### Calculated mean nearest-neighbour distance and surface energy of films that contain molybdenum

This section collects mean nearest-neighbour distance and surface energy for 10 films that contain molybdenum. The values are results of EAM calculations carried out with LAMMPS.

| crystal | crystal structure | film | mean nearest-neighbour distance (Å) | surface energy (J/m²) |
|---|---|---|---|---|
| Ni3Mo(100) | Pmmn | 6.3 Å | 2.40 | 1.6 |
| TiTa4Mo5(110) | P4/mmm | 9.0 Å | 2.74 | 2.1 |
| TaMo(010) | Cmmm | 11.5 Å | 2.75 | 2.2 |
| NiMo(100) | P4/nmm | 11.0 Å | 2.55 | 2.2 |
| WMo2(001) | Cmcm | 4.4 Å | 2.69 | 2.3 |
| WMo(001) | Imma | 4.4 Å | 2.68 | 2.4 |
| WMo6(110) | C2/m | 8.7 Å | 2.68 | 2.4 |
| W2Mo3(100) | C2/m | 19.4 Å | 2.71 | 2.5 |
| TaMo4(0001) | R-3m | 4.6 Å | 2.63 | 2.7 |
| W3Mo(0001) | R-3m | 4.6 Å | 2.62 | 3.2 |

The highest surface energy in the table belongs to W3Mo(0001), at 3.2 J/m², and the lowest to Ni3Mo(100), at 1.6 J/m². No clear connection between the mean nearest-neighbour distance and the surface energy can be seen in these data. Averaged over the 5 crystals that contain tungsten, the surface energy is 2.6 J/m². For the remaining crystals the average is 2.2 J/m².